### Table of lattice parameter c, Young's modulus and Poisson's ratio for crystals of the WC type

For 12 crystals of the WC type, we calculated the lattice parameter c, Young's modulus and Poisson's ratio with PET-OMat-S, using UPET. The results are collected in the table below.

| crystal | c (Å) | Young's modulus (GPa) | Poisson's ratio |
|---|---|---|---|
| NiPd | 4.24 | 149.74 | 0.3604 |
| TaN | 2.89 | 538.16 | 0.2368 |
| TaAs | 3.49 | 251.86 | 0.2503 |
| WN | 2.94 | 365.73 | 0.3368 |
| WSi | 3.59 | 207.18 | 0.3389 |
| TaC | 2.88 | 328.86 | 0.2994 |
| WP | 3.21 | 360.78 | 0.2411 |
| HfV | 4.64 | 23.11 | 0.4654 |
| NbP | 3.34 | 287.91 | 0.2390 |
| CuRh | 4.33 | 184.69 | 0.3333 |
| CuIr | 4.36 | 213.96 | 0.3390 |
| TaP | 3.34 | 312.95 | 0.2381 |

Crystals with a higher Young's modulus tend to have a smaller lattice parameter c, though not necessarily without exceptions. One departure concerns WN and TaC. With 365.73 GPa, WN has a higher Young's modulus than TaC with 328.86 GPa, but its lattice parameter c is larger: 2.94 Å compared with 2.88 Å. A second exception is CuIr, which has a higher Young's modulus than NiPd (213.96 GPa against 149.74 GPa), yet its lattice parameter c is larger than that of NiPd (4.36 Å against 4.24 Å). In the series TaN 2.89 Å, TaP 3.34 Å, TaAs 3.49 Å, where only one element changes down its group, the lattice parameter c increases step by step.